Calculations with r2SCAN in VASP were carried out for 20 crystals that contain oxygen, and the resulting formation energy and maximum atomic spin moment are tabulated below.

| crystal | formation energy (eV/atom) | max. spin moment of an atom (μB) |
|---|---|---|
| FeRuSb2O6 (R3) | -1.24 | 3.97 |
| FeRuBi2O6 (R3) | -1.28 | 3.94 |
| Mg3FeO4 (Pm-3m) | -2.55 | 3.64 |
| CdCo7O8 (P3m1) | -1.12 | 2.64 |
| MgCd3Co2O6 (P31m) | -1.40 | 2.63 |
| La2CrNiO6 (Fm-3m) | -2.82 | 2.40 |
| CrIn2TeO8 (Cmmm) | -1.67 | 2.13 |
| V2Si2O7 (Fd-3m) | -2.81 | 1.91 |
| Sr2NiSeO6 (I4/m) | -1.93 | 1.68 |
| CaRuO3 (I4/mcm) | -2.06 | 1.44 |
| Ga2NiO4 (I4/mmm) | -1.03 | 1.41 |
| LiVPO5 (C2/m) | -2.51 | 1.05 |
| HfTi2WO8 (Cmmm) | -3.12 | 1.04 |
| VSnO4 (Pnc2) | -2.22 | 1.03 |
| TiVO4 (P2_12_12_1) | -3.00 | 1.02 |
| YScTi2O6 (P3m1) | -3.34 | 0.98 |
| NbNiO4 (P2/c) | -2.11 | 0.91 |
| Cu5SbAsO10 (P1) | -0.98 | 0.68 |
| Ca2RhO4 (Cmce) | -2.28 | 0.62 |
| Na4CuO3 (Cc) | -1.28 | 0.52 |

- The largest maximum atomic spin moment in the table is found for FeRuSb2O6, at 3.97 μB, and the smallest maximum atomic spin moment for Na4CuO3, at 0.52 μB.
- For the crystals listed here, the maximum atomic spin moment cannot be predicted from the formation energy in any clear way.
- Although the formation energy is almost equal for Mg3FeO4 (-2.55 eV/atom) and LiVPO5 (-2.51 eV/atom), a clear difference in maximum atomic spin moment is found, 3.64 μB compared with 1.05 μB.